Listed below are 12 crystals of space group Imm2 with their shear modulus and longitudinal speed of sound, each worked out in UPET 0.3.1 with PET-OMAD-S.

```
crystal      shear modulus (GPa)  longitudinal speed of sound (km/s)
Rb2TiBr2Cl4                    7                               2.590
Cd2HgSe2S                     15                               3.414
BeCd4Te3Se2                   17                               3.499
AlInBSb3                      24                               4.099
Zn5TeSe4                      27                               4.151
Ga3SbAs2                      36                               4.431
Al4GaIn2As7                   32                               4.779
Ga3As2P                       39                               4.949
AlIn6BP6N2                    39                               5.312
Al3AsP2                       40                               6.789
Al3AsPN                       48                               7.096
Al2BP3                        57                               8.309
```

As a rule of thumb, the shear modulus tends to be higher where the longitudinal speed of sound is higher. There are exceptions. Not all crystals follow this pattern. The longitudinal speed of sound is higher for Al4GaIn2As7 (4.779 km/s) than for Ga3SbAs2 (4.431 km/s), whereas the shear modulus of Al4GaIn2As7 (32 GPa) is lower than that of Ga3SbAs2 (36 GPa). On average, the shear modulus is 45 GPa for the 5 crystals that contain phosphorus and 23 GPa for the rest.